Table of density, volume per atom and formation energy for crystals of four elements

For 14 crystals of four elements, the table gives the density, volume per atom and formation energy as calculated with PBE in SIESTA 5.4.2. The column of mean atomic mass follows from the chemical formula and was not calculated.

```
crystal,density (g/cm³),volume per atom (Å³),mean atomic mass (u),formation energy (eV/atom)
ZnHg2Te2S (P3m1),6.5,31.924,125.6,-0.242
ZnCd4TeSe4 (R3m),5.2,30.342,95.9,-0.565
Al3Ga4Sb3As4 (R3m),4.6,26.688,73.2,-0.287
BaNi2SbAs (I4mm),6.9,21.636,90.3,-0.498
AlGa4As4N (R3m),4.8,21.636,62.0,-0.253
La2Al3Ga3Pd4 (P6/mmm),7.3,18.960,82.8,-0.803
BaSnSO2 (P4/mmm),5.7,18.762,64.0,-1.703
InCd2PO2 (I4/mmm),6.1,18.236,67.1,-0.533
Li4HgRh2Pb (R3m),8.2,16.177,80.2,-0.349
BaLaSn2O6 (R32),6.6,15.407,61.0,-2.258
Ba2SrZr3O9 (P-3m1),5.8,14.935,52.0,-3.473
Ti5NiPd2Si8 (Pm),5.2,14.662,46.0,-0.549
Sr2HfSnO6 (Pmna),6.7,14.021,56.8,-2.853
Sr2CaTi3O9 (Cmmm),4.6,12.070,33.5,-3.270
```

Crystals with a larger volume per atom tend to have a higher formation energy as well, though not without exception. ZnCd4TeSe4 and Li4HgRh2Pb depart from this pattern. The volume per atom is larger for ZnCd4TeSe4 (30.342 Å³) than for Li4HgRh2Pb (16.177 Å³), yet the formation energy of ZnCd4TeSe4, at -0.565 eV/atom, is lower than the -0.349 eV/atom found for Li4HgRh2Pb. The tendency also fails for BaSnSO2 and Ti5NiPd2Si8. Of the two, BaSnSO2 has the larger volume per atom, at 18.762 Å³ against 14.662 Å³, while its formation energy (-1.703 eV/atom) is lower than that of Ti5NiPd2Si8 (-0.549 eV/atom). The highest formation energy in the table belongs to ZnHg2Te2S, the lowest formation energy to Ba2SrZr3O9.